The volume per atom and density of crystals of three elements

For 10 crystals of three elements, the volume per atom and density were calculated with SevenNet-l3i5 using SevenNet, and the results are given in the following table. The mean atomic mass did not come from the calculations. It was obtained directly from the formula of each crystal.

```
crystal	mean atomic mass (u)	volume per atom (Å³)	density (g/cm³)
MgCd2O3 (P3m1)	50	15.478	5.3
Al7Co4Cu3 (P3m1)	44	13.305	5.5
In2PN (Pmc2_1)	69	20.541	5.5
MgCd5O6 (P31m)	57	16.214	5.8
Fe3NiP4 (Pm)	44	11.455	6.3
Mn3GeC (Pm-3m)	50	10.923	7.6
SmPtSi3 (I4mm)	86	17.943	8.0
TaNbCr4 (F-43m)	80	13.982	9.5
TaWN2 (P3m1)	98	12.500	13.0
CoPtW2 (Pmm2)	155	14.575	17.7
```

The table showed a tendency for the density to be higher in crystals where the mean atomic mass was higher. Compared with Fe3NiP4, In2PN had a higher mean atomic mass, 69 u against 44 u, and yet a lower density, 5.5 g/cm³ against 6.3 g/cm³, contrary to the tendency. In2PN was the less dense of the two even though its atoms were heavier than those of Fe3NiP4. The reason was that they took up more room, with a volume per atom of 20.541 Å³ against 11.455 Å³. The highest density in the table was that of CoPtW2 (17.7 g/cm³), and the lowest was that of MgCd2O3 (5.3 g/cm³).